**The distance to the site's neighbours, maximum atomic spin moment and density of states near the Fermi level of point defects in crystals that contain palladium as calculated**

I used Quantum ESPRESSO with PBEsol to calculate the distance to the site's neighbours, maximum atomic spin moment and density of states near the Fermi level of 8 point defects in crystals that contain palladium. The table collects the results.

```
crystal,crystal structure,defect,mean distance to neighbours (Å),max. spin moment of an atom (μB),DOS within 0.4 eV of the Fermi level (states/eV per atom)
TiZnPd2,P4/mmm,12.5% Mn,2.725,3.83,0.76
MnPd,CsCl type,"Cu-doped, cell of 32 atoms",2.594,3.75,0.61
FeNiPdPt,Pmmm,25% Co,2.581,3.11,0.82
MnNi6Pd,P4/mmm,4.17% Zn,2.514,3.02,1.38
FeCoNiPd,Pmmm,25% Au,2.650,2.91,0.81
Co2Pd,Immm,10% Ni,2.567,1.86,1.03
Co5Pd,P4/mmm,10% Cu,2.497,1.81,0.99
LiPd2Ge,Heusler,"Co-doped, cell of 32 atoms",2.513,1.08,0.47
```

In this table the largest distance to the site's neighbours belongs to TiZnPd2 with 12.5% Mn, with 2.725 Å, and the smallest distance to the site's neighbours to Co5Pd with 10% Cu, with 2.497 Å. Where the distance to the site's neighbours is larger, the maximum atomic spin moment tends to be larger too. One deviation concerns FeCoNiPd with 25% Au and FeNiPdPt with 25% Co: with 2.650 Å against 2.581 Å, FeCoNiPd with 25% Au has the larger distance to the site's neighbours, yet its maximum atomic spin moment, 2.91 μB, is smaller than the 3.11 μB of FeNiPdPt with 25% Co. The crystals MnNi6Pd with 4.17% Zn and Co-doped LiPd2Ge have nearly the same distance to the site's neighbours (2.514 Å and 2.513 Å), but their maximum atomic spin moment differs clearly: 3.02 μB against 1.08 μB.